Project table of crystals of three elements with minimum direct gaps

Below are calculated minimum direct gaps for 8 crystals of three elements. The method throughout is WC, and the code is FLEUR MaX-R8.1. Keep in mind that the geometries were taken from an r2SCAN relaxation done beforehand. The mean atomic mass is not a calculated result. It follows directly from the formula.

| crystal | mean atomic mass (u) | minimum direct gap (eV) |
|---|---|---|
| ScAlO3 (R-3c) | 23.99 | 3.99 |
| MgGeO3 (Cmcm) | 28.99 | 2.91 |
| K3SeF (Pm-3m) | 43.05 | 2.26 |
| Rb3TeF (Pm-3m) | 80.60 | 2.08 |
| Sc4InN5 (I4/m) | 36.47 | 1.42 |
| Ba2AuSb (Heusler) | 148.35 | 0.89 |
| Ba2AuP (Heusler) | 125.65 | 0.80 |
| GaTlTe2 (I4/mcm) | 132.33 | 0.48 |

The mean atomic mass and the minimum direct gap mostly move in opposite directions here, with a few crystals out of step. An exception to watch for is K3SeF. Its mean atomic mass of 43.05 u is above the 36.47 u of Sc4InN5, and still its minimum direct gap (2.26 eV) is larger than that of Sc4InN5 (1.42 eV). The largest minimum direct gap belongs to ScAlO3, with 3.99 eV, and the smallest minimum direct gap to GaTlTe2, with 0.48 eV.